Calculated values of defect formation energy and density of states near the Fermi level are given below for 6 point defects in crystals that contain scandium. All were obtained with r2SCAN+rVV10 using the unnamed code.

```
crystal	crystal structure	defect	defect formation energy (eV)	DOS within 0.4 eV of the Fermi level (states/eV per atom)
ThSc3As4	Pm-3m	Sc vacancy, cell of 31 atoms	4.2	0.18
LiSc2Co	Heusler	Sc-on-Li antisite, cell of 32 atoms	0.7	0.63
Sc8N5	R-3m	Sc interstitial, cell of 53 atoms	4.8	0.40
Ba2ScPbO6	Fm-3m	Sc-on-Ba antisite, cell of 30 atoms	-1.9	0.69
Sc2AlSi2	P4/mbm	Si-on-Sc antisite, cell of 30 atoms	4.1	0.37
Sc7P3	P6_3mc	Sc vacancy (site 1 of 3), cell of 39 atoms	2.8	0.87
```

Of all entries, the defect formation energy is highest for the Sc interstitial in Sc8N5 (4.8 eV) and lowest for the Sc-on-Ba antisite in Ba2ScPbO6 (−1.9 eV). Crystals with a higher density of states near the Fermi level tend to have a lower defect formation energy. Against this trend, the defect formation energy of the Sc interstitial in Sc8N5 (4.8 eV) is higher than that of the Sc vacancy in ThSc3As4 (4.2 eV), even though the density of states near the Fermi level of the Sc interstitial in Sc8N5 (0.40 states/eV per atom) is higher than that of the Sc vacancy in ThSc3As4 (0.18 states/eV per atom).

The defects are taken as neutral, and their energies refer to atoms exchanged with the pure elements.